## Calculated formation energy and Debye temperature for crystals of two elements

The table lists formation energy and Debye temperature for 16 crystals of two elements, calculated with PBEsol in VASP 6.6.1. The mean atomic mass in the table comes from the formula of each crystal rather than from the calculations.

| crystal | formation energy (eV/atom) | elastic Debye temperature (K) | mean atomic mass (u) |
|---|---|---|---|
| CsI (rock salt) | −1.6994 | 93 | 130 |
| Al2S3 (R-3c) | −1.1009 | 564 | 30 |
| Al3Pt5 (Cmmm) | −0.9215 | 321 | 132 |
| NbPt (Pmma) | −0.6720 | 376 | 144 |
| FeSi (P2_13) | −0.6441 | 718 | 42 |
| OsP2 (Pnnm) | −0.5948 | 559 | 84 |
| ZrAl2 (cubic Laves) | −0.5466 | 583 | 48 |
| CaSi2 (P4_132) | −0.3758 | 337 | 32 |
| CoGe (P2_13) | −0.3049 | 450 | 66 |
| MnSi2 (P4/mmm) | −0.2080 | 653 | 37 |
| LaCu2 (P6/mmm) | −0.1719 | 206 | 89 |
| CoNi (P4/mmm) | 0.0056 | 544 | 59 |
| NiCu3 (P-6m2) | 0.0125 | 399 | 62 |
| MnAu3 (Cu3Au type) | 0.0244 | 169 | 161 |
| NbCu (P4/mmm) | 0.0899 | 351 | 78 |
| GeC (wurtzite) | 0.3618 | 733 | 42 |

On the whole, Debye temperature and mean atomic mass move in opposite directions here: where the Debye temperature is higher, the mean atomic mass is mostly lower. A departure from this pattern is seen for OsP2 and CaSi2. Their Debye temperatures are 559 K and 337 K, so OsP2 has the higher Debye temperature, but the mean atomic masses are 84 u and 32 u, so the mean atomic mass of OsP2 is higher. Al2S3 and OsP2 have nearly the same Debye temperature (564 K and 559 K), yet their mean atomic masses differ clearly: 30 u and 84 u. The Debye temperature ranges from 93 K for CsI to 733 K for GeC.